The change in volume per atom and substitution energy of 15 boron-doped crystals that contain carbon are given in the table below. None of these values is measured: each was calculated with r2SCAN in VASP.

```
crystal    crystal structure                     defect  change in volume (%)  substitution energy (eV)
Si4GeC3                P-43m  B-doped, cell of 32 atoms                -3.701                      -2.0
Ge3Sn2C                 P3m1  B-doped, cell of 24 atoms                 0.095                      -1.3
Si5C                   I-4m2  B-doped, cell of 30 atoms                 0.937                      -0.6
Nb2SnC              P6_3/mmc  B-doped, cell of 32 atoms                 0.407                       0.1
ZrTa2C3                P-3m1  B-doped, cell of 36 atoms                 0.521                       0.6
Hf4CN3                 Pm-3m  B-doped, cell of 32 atoms                 0.683                       0.7
TaNb2SiC4               P3m1  B-doped, cell of 32 atoms                 0.730                       0.7
Hf2Ti2CN3             P4/mmm  B-doped, cell of 32 atoms                 0.601                       0.7
TiMoCN                  P3m1  B-doped, cell of 32 atoms                 0.716                       0.8
SiGe5C6                 P31m  B-doped, cell of 36 atoms                 0.988                       1.1
Zr3NbC4                 R-3m  B-doped, cell of 32 atoms                 0.647                       1.3
HfTi2CN2              I4/mmm  B-doped, cell of 30 atoms                 0.764                       1.3
C                       Ia-3  B-doped, cell of 32 atoms                 0.839                       1.5
Y2H2C                  P-3m1  B-doped, cell of 30 atoms                 1.425                       1.9
SiC              zinc blende  B-doped, cell of 54 atoms                 0.874                       2.6
```

Crystals whose substitution energy is higher mostly turn out to have a larger change in volume per atom as well. B-doped Zr3NbC4 goes against this. Its substitution energy is higher than that of B-doped Si5C (1.3 eV against -0.6 eV), yet its change in volume per atom is smaller (0.647 % against 0.937 %). Taking the 3 crystals that contain germanium on their own gives a mean substitution energy of -0.7 eV, while the rest of the table averages 1.0 eV. Of the crystals in the table, B-doped SiC has the highest substitution energy (2.6 eV) and B-doped Si4GeC3 has the lowest substitution energy (-2.0 eV). The defects are neutral, and their energies are given for atoms exchanged with the pure elements.